This table collects calculated maximum zone-centre phonon frequency without LO shift, effective electron mass, minimum optical phonon frequency and formation energy for 12 crystals that contain oxygen. The calculations used PBEsol and were carried out in VASP 6.6.1.

```
crystal     structure  max. phonon at Γ, no LO shift (cm⁻¹)  electron mass (mₑ)  min. optical phonon at Γ (cm⁻¹)  formation energy (eV/atom)
In2O3           P-3m1                                   518                 0.1                            101.1                       -1.53
ZnTeO4           P2/c                                   757                 0.2                            113.4                       -1.20
SnSiO4           Cmmm                                   826                 0.3                            135.0                       -2.17
CsInO2       P6_3/mmc                                   464                 0.3                             45.8                       -1.53
BaCaMgTeO6      F-43m                                   768                 0.4                           -152.5                       -2.37
Li2YInO4        I-4m2                                   519                 0.4                             47.8                       -2.40
Sr2MgSO6        Fm-3m                                   770                 0.4                            137.9                       -2.32
YAl3O6            R-3                                   690                 0.6                            152.0                       -3.25
Ca3ZrTi2O9     P4/mmm                                   835                 0.6                           -258.4                       -3.19
Zr3HfO8         I-42m                                   694                 0.8                             85.3                       -3.57
HfO2             Pbcn                                   785                 1.0                            103.0                       -3.65
ScTaO4            P-1                                   790                 1.5                            126.7                       -3.29
```

As a rule, the formation energy falls as the effective electron mass rises, although individual crystals deviate. One exception is ZnTeO4 compared with In2O3. Its effective electron mass of 0.2 mₑ exceeds the 0.1 mₑ of In2O3, while its formation energy of -1.20 eV/atom is higher than the -1.53 eV/atom of In2O3. The formation energy ranges from -3.65 eV/atom for HfO2 to -1.20 eV/atom for ZnTeO4. Negative phonon frequencies in the table correspond to imaginary modes. They mark the structure as unstable in the form considered here.